**Films that contain phosphorus compared by ionisation energy and minimum direct gap**

The table lists ionisation energy and minimum direct gap for 16 films that contain phosphorus, all calculated with r2SCAN in the unnamed plane-wave code. The crystal structures were relaxed beforehand with another method, PBE.

```json
[
  {"crystal": "Al2AsP(010)", "crystal structure": "Cm", "film": "4.0 Å", "ionisation energy (eV)": 6.1, "minimum direct gap (eV)": 2.5},
  {"crystal": "GaIn4P5(11-20)", "crystal structure": "R3m", "film": "4.2 Å", "ionisation energy (eV)": 5.7, "minimum direct gap (eV)": 2.3},
  {"crystal": "Li3PSe2S2(100)", "crystal structure": "P-42_1m", "film": "15.4 Å", "ionisation energy (eV)": 6.2, "minimum direct gap (eV)": 2.2},
  {"crystal": "In5AsP4(100)", "crystal structure": "Imm2", "film": "4.2 Å", "ionisation energy (eV)": 5.6, "minimum direct gap (eV)": 2.1},
  {"crystal": "Al5P3N2(11-20)", "crystal structure": "R3m", "film": "7.2 Å", "ionisation energy (eV)": 5.7, "minimum direct gap (eV)": 2.0},
  {"crystal": "In2AsP(11-20)", "crystal structure": "R3m", "film": "4.3 Å", "ionisation energy (eV)": 5.5, "minimum direct gap (eV)": 2.0},
  {"crystal": "Ga3InP4(11-20)", "crystal structure": "P3m1", "film": "9.9 Å", "ionisation energy (eV)": 5.6, "minimum direct gap (eV)": 1.9},
  {"crystal": "In4P3N(11-20)", "crystal structure": "R3m", "film": "4.1 Å", "ionisation energy (eV)": 5.7, "minimum direct gap (eV)": 1.9},
  {"crystal": "In5As2P3(010)", "crystal structure": "Cm", "film": "8.6 Å", "ionisation energy (eV)": 5.3, "minimum direct gap (eV)": 1.3},
  {"crystal": "AlGaPN(11-20)", "crystal structure": "R3m", "film": "7.0 Å", "ionisation energy (eV)": 5.0, "minimum direct gap (eV)": 1.0},
  {"crystal": "BaCaGa4P4(11-20)", "crystal structure": "P-3m1", "film": "3.9 Å", "ionisation energy (eV)": 3.4, "minimum direct gap (eV)": 1.0},
  {"crystal": "Ga5AsP4(11-20)", "crystal structure": "R3m", "film": "5.9 Å", "ionisation energy (eV)": 5.6, "minimum direct gap (eV)": 0.9},
  {"crystal": "Ga6Sb3AsP2(10-10)", "crystal structure": "P31m", "film": "12.5 Å", "ionisation energy (eV)": 4.8, "minimum direct gap (eV)": 0.9},
  {"crystal": "Al3InSb2P2(010)", "crystal structure": "Cm", "film": "6.3 Å", "ionisation energy (eV)": 5.4, "minimum direct gap (eV)": 0.6},
  {"crystal": "In2SbP(11-20)", "crystal structure": "P3m1", "film": "17.8 Å", "ionisation energy (eV)": 4.7, "minimum direct gap (eV)": 0.4},
  {"crystal": "Cs4PBr(11-20)", "crystal structure": "R-3m", "film": "12.5 Å", "ionisation energy (eV)": 1.8, "minimum direct gap (eV)": 0.3}
]
```

Al2AsP(010) shows the largest minimum direct gap here (2.5 eV), Cs4PBr(11-20) the smallest (0.3 eV). A tendency is clear: where the ionisation energy is higher, the minimum direct gap is mostly larger too.

Compare Ga5AsP4(11-20) with In5As2P3(010): Ga5AsP4(11-20) has the higher ionisation energy, 5.6 eV against 5.3 eV, and still its minimum direct gap (0.9 eV) is smaller than that of In5As2P3(010) (1.3 eV). For the 3 crystals that contain antimony, the mean minimum direct gap comes to 0.6 eV. The other crystals give a mean of 1.6 eV. With an ionisation energy of 5.7 eV and 5.6 eV, Al5P3N2(11-20) and Ga5AsP4(11-20) are close, but their minimum direct gap differs clearly, 2.0 eV against 0.9 eV.